## Results for crystals of space group P-3m1 that contain sulfur: band gaps

For 8 crystals of space group P-3m1 that contain sulfur, the band gaps were calculated in VASP at the HSE06 level and are listed in the table. The crystal structures were relaxed beforehand with r2SCAN. The column for mean atomic mass is taken from the formula of each crystal rather than calculated.

| crystal | mean atomic mass (u) | band gap (eV) |
|---|---|---|
| Hf2SN2 | 83 | 1.7 |
| Ba3SeS2 | 93 | 3.0 |
| Ba3P2S8 | 56 | 3.1 |
| Ca3SeS2 | 44 | 3.1 |
| La2S3 | 75 | 3.2 |
| Sr3SeS2 | 68 | 3.2 |
| SrCa2S3 | 44 | 3.4 |
| Ca2MgS3 | 33 | 3.6 |

Of all entries, Ca2MgS3 reaches the largest band gap with 3.6 eV, while Hf2SN2 stays at 1.7 eV, the smallest value listed. Crystals with a larger band gap mostly have a lower mean atomic mass. La2S3 goes against this tendency. Its band gap is larger than that of Ba3P2S8 (3.2 eV against 3.1 eV), yet its mean atomic mass is higher (75 u against 56 u). Down the group, the band gap goes up at some steps and down at others (Ca3SeS2 3.1 eV, Sr3SeS2 3.2 eV, Ba3SeS2 3.0 eV).